The bulk moduli of 6 crystals of space group Fm-3m were calculated with PW91 in SIESTA 5.4.2 and are listed below. No calculation is needed for the mean atomic mass, which follows from the formula.

| crystal | bulk modulus (GPa) | mean atomic mass (u) |
|---|---|---|
| Li3Bi | 29.0 | 57 |
| Li3As | 36.9 | 24 |
| Cs2NaInF6 | 38.0 | 52 |
| Li3P | 44.3 | 13 |
| Cs2CaHgF6 | 52.6 | 62 |
| SrTi2PbO6 | 183.9 | 49 |

Of all entries, SrTi2PbO6 has the highest bulk modulus and Li3Bi the lowest: 183.9 GPa and 29.0 GPa. Bulk modulus and mean atomic mass appear unrelated in these data.